### Computed band gap and effective electron mass: crystals that contain oxygen

In this example we computed the band gap and effective electron mass of 7 crystals that contain oxygen. Every calculation used MS1 and was run in VASP. All structures had been relaxed with HSE06 before we ran the calculations described here.

| crystal | band gap (eV) | electron mass (mₑ) |
|---|---|---|
| La3LuAl4O12 (Im-3m) | 3.814 | 0.5 |
| BaZrAl2O6 (R32) | 3.563 | 1.3 |
| BaHfAl2O6 (R32) | 3.561 | 0.6 |
| LaLu3Al4O12 (Im-3m) | 3.553 | 0.5 |
| ZrSnPb2O6 (Pmm2) | 2.994 | 0.4 |
| MgVO3 (Cmcm) | 2.230 | 2.2 |
| BaTiAl2O6 (R32) | 1.938 | 1.0 |

- The largest band gap in the table belonged to La3LuAl4O12, with 3.814 eV, and the smallest to BaTiAl2O6, with 1.938 eV.
- We looked for a trend between the effective electron mass and the band gap and did not find one in this table.
- For the series BaTiAl2O6 1.938 eV, BaZrAl2O6 3.563 eV, BaHfAl2O6 3.561 eV, we replaced one element by the next one down its group. The band gap changed direction along the way.